### Calculated elastic constant C12, elastic constant C33, density and Young's modulus of crystals that contain hafnium

For 17 crystals that contain hafnium, we calculated elastic constant C12, elastic constant C33, density and Young's modulus with MACE-MPA-0, using MACE. The results are given in the following table.

| crystal | C12 (GPa) | C33 (GPa) | density (g/cm³) | Young's modulus (GPa) |
|---|---|---|---|---|
| HfSn3Se8 (R-3m) | 18 | 56 | 5.7 | 41.1 |
| HfWSe8 (P422) | 27 | 121 | 7.0 | 73.2 |
| HfAg2PbO4 (P-3m1) | 64 | 169 | 8.5 | 47.9 |
| Hf2Al3Pd (R-3m) | 80 | 220 | 8.8 | 201.9 |
| Sr3HfTi2O9 (P-3m1) | 102 | 282 | 5.9 | 251.6 |
| MgHfO3 (R-3) | 114 | 219 | 7.1 | 188.5 |
| HfAl2CdO6 (P-3m1) | 116 | 299 | 6.4 | 157.5 |
| HfTaGaCo3 (P-6m2) | 122 | 250 | 12.3 | 151.0 |
| HfGe2SnO6 (P4/m) | 129 | 340 | 6.9 | 186.0 |
| Hf3TiC3N (R3m) | 147 | 511 | 11.1 | 458.7 |
| Zr2Hf2GeO10 (R-3m) | 157 | 281 | 7.9 | 236.4 |
| Zr2HfNbN4 (P-6m2) | 162 | 535 | 9.1 | 405.6 |
| Hf3V2N5 (R-3m) | 163 | 384 | 11.2 | 297.4 |
| HfO2 (P4_2/mnm) | 177 | 455 | 9.1 | 266.6 |
| ZrHf3N4 (P4/mmm) | 225 | 506 | 12.0 | 329.2 |
| HfNb4N5 (I4/mmm) | 309 | 474 | 9.2 | 276.8 |
| HfTa2Nb2N5 (I4mm) | 328 | 452 | 11.9 | 299.4 |

When the crystals are compared pairwise, the one with the higher density mostly has the higher elastic constant C12 too. An exception is found in HfTaGaCo3 and HfO2. The density is 12.3 g/cm³ for HfTaGaCo3 and 9.1 g/cm³ for HfO2, so HfTaGaCo3 has the higher density, while its elastic constant C12, 122 GPa, is lower than that of HfO2, 177 GPa.

The same kind of deviation is seen between Hf2Al3Pd and HfGe2SnO6. The density of Hf2Al3Pd is higher than that of HfGe2SnO6 (8.8 g/cm³ and 6.9 g/cm³), and yet the elastic constant C12 of Hf2Al3Pd is lower, at 80 GPa against 129 GPa. The mean density is 7.8 g/cm³ for the crystals outside the group of 6 that contain nitrogen, and 10.8 g/cm³ within that group. Among these crystals, HfTaGaCo3 has the highest density (12.3 g/cm³), while HfSn3Se8 has the lowest (5.7 g/cm³).